Calculations with LDA in SIESTA 5.4.2 give the defect formation energy and maximum gap near the Fermi level of 7 point defects in crystals that contain aluminium. The table collects the results.

| crystal | crystal structure | defect | defect formation energy (eV) | max. gap near the Fermi level (eV) |
|---|---|---|---|---|
| LiAlO2 | R-3m | F interstitial, cell of 29 atoms | 2.128 | 5.06 |
| TaAlSi2O8 | I-4m2 | Al-on-Si antisite (site 2 of 2), cell of 24 atoms | 2.620 | 4.26 |
| AlCl3 | – | Al-on-Cl antisite, sheet, cell of 32 atoms | 3.322 | 2.33 |
| AlGa4As5 | Cm | Ga vacancy (site 1 of 4), cell of 29 atoms | 3.450 | 0.76 |
| LiAlH4 | I4_1/a | Li vacancy, cell of 59 atoms | 3.551 | 3.21 |
| ScAlN2 | P-6m2 | Al vacancy, cell of 47 atoms | 6.913 | 2.15 |
| YSc2AlN4 | R3m | Y vacancy, cell of 31 atoms | 8.288 | 0.43 |

Among these crystals, the maximum gap near the Fermi level of the F interstitial in LiAlO2 is largest, namely 5.06 eV. That of the Y vacancy in YSc2AlN4 is smallest, namely 0.43 eV. The defect formation energy and the maximum gap near the Fermi level tend to move in opposite directions. Where the defect formation energy is higher, the maximum gap near the Fermi level is mostly smaller. The Li vacancy in LiAlH4 is an exception. Its defect formation energy is higher than that of the Al-on-Cl antisite in AlCl3 (3.551 eV against 3.322 eV). Yet its maximum gap near the Fermi level, 3.21 eV, is larger than that of the Al-on-Cl antisite in AlCl3, 2.33 eV.